We computed the work function and density of states near the Fermi level of 9 films with (110) faces at the PBEsol level in VASP, and the table gathers the values. Structural relaxation was carried out separately, with PBE, ahead of these calculations.

```
crystal        crystal structure    film  work function (eV)  DOS within 0.2 eV of the Fermi level (states/eV per atom)
PdIr(110)                 P4/mmm   5.8 Å               5.306                                                      1.700
CoSi(110)              CsCl type  17.7 Å               4.909                                                      0.722
Ta2RuRe(110)             Heusler   9.0 Å               4.797                                                      0.703
MoGe2(110)                I4/mmm  11.8 Å               4.356                                                      0.689
BaNi2As2(110)               C2/m  11.8 Å               4.199                                                      0.607
TiAl(110)                 P4/mmm  12.0 Å               4.124                                                      0.949
Sn(110)                   I4/mmm  20.1 Å               4.080                                                      0.589
LiMgHgPd(110)              F-43m   4.6 Å               3.784                                                      0.319
TaVC2(110)                P4/mmm   4.4 Å               3.697                                                      0.499
```

- The work function ranges from 3.697 eV for TaVC2(110) to 5.306 eV for PdIr(110).
- On the whole, the work function rises with the density of states near the Fermi level.
- One exception is given by TiAl(110) and Ta2RuRe(110): the density of states near the Fermi level is higher for TiAl(110) (0.949 states/eV per atom) than for Ta2RuRe(110) (0.703 states/eV per atom), while the work function is smaller for TiAl(110) (4.124 eV) than for Ta2RuRe(110) (4.797 eV).